The table we put together listed the lattice parameter a, density of states near the Fermi level and density of 8 crystals of space group I4/mmm, all calculated with r2SCAN+rVV10 in the unnamed code.

| crystal | a (Å) | DOS within 0.2 eV of the Fermi level (states/eV per atom) | density (g/cm³) |
|---|---|---|---|
| AlCuPt2 | 3.99 | 0.23 | 14.645 |
| YC2 | 3.66 | 0.24 | 4.528 |
| NbNi2Si2 | 3.58 | 0.54 | 6.979 |
| TaNi2Si2 | 3.57 | 0.46 | 9.369 |
| WSi2 | 3.21 | 0.07 | 9.951 |
| ZrNi2Si2 | 3.74 | 0.55 | 6.528 |
| AlCuPd2 | 4.01 | 0.23 | 9.374 |
| HfNi2Si2 | 3.71 | 0.50 | 8.825 |

Looking down the density of states near the Fermi level column, ZrNi2Si2 came out on top with 0.55 states/eV per atom, while WSi2 was at the other end with 0.07 states/eV per atom. As a tendency rather than a strict rule, the crystals with the higher densities of states near the Fermi level had the lower densities.

One exception was NbNi2Si2 against YC2. NbNi2Si2 had the higher density of states near the Fermi level (0.54 states/eV per atom against 0.24 states/eV per atom), yet its density was higher, 6.979 g/cm³ against 4.528 g/cm³. Among the 4 crystals that contain nickel, the average density of states near the Fermi level was 0.51 states/eV per atom, against 0.19 states/eV per atom among all the others.